# Results for crystals that contain nitrogen: band gaps

For 10 crystals that contain nitrogen, the band gaps were calculated with rSCAN using GPAW. The results are tabulated below. Structure relaxation had been done earlier with PBEsol. Mean atomic masses were taken from the chemical formulas, not from the calculations.

| crystal | structure | mean atomic mass (u) | band gap (eV) |
|---|---|---|---|
| TiWCN | P3m1 | 64 | 0.000 |
| InNi3N | Pm-3m | 61 | 0.000 |
| Al2GaIn3N6 | Cm | 46 | 1.163 |
| Ga3AlN4 | Pm | 37 | 3.045 |
| MgTiAlInN4 | P3m1 | 34 | 0.606 |
| Sc2AlN3 | P3m1 | 26 | 3.090 |
| Si2GeN4 | Imma | 26 | 2.409 |
| Si3N4 | P6_3/m | 20 | 4.976 |
| Si3N4 | I-43d | 20 | 4.737 |
| NaNO3 | R-3c | 17 | 3.550 |

Crystals with a higher mean atomic mass mostly had a smaller band gap. Si3N4 (P6_3/m) and NaNO3 went against this tendency. Si3N4 (P6_3/m) had the higher mean atomic mass (20 u against 17 u), yet its band gap (4.976 eV) was larger than that of NaNO3 (3.550 eV).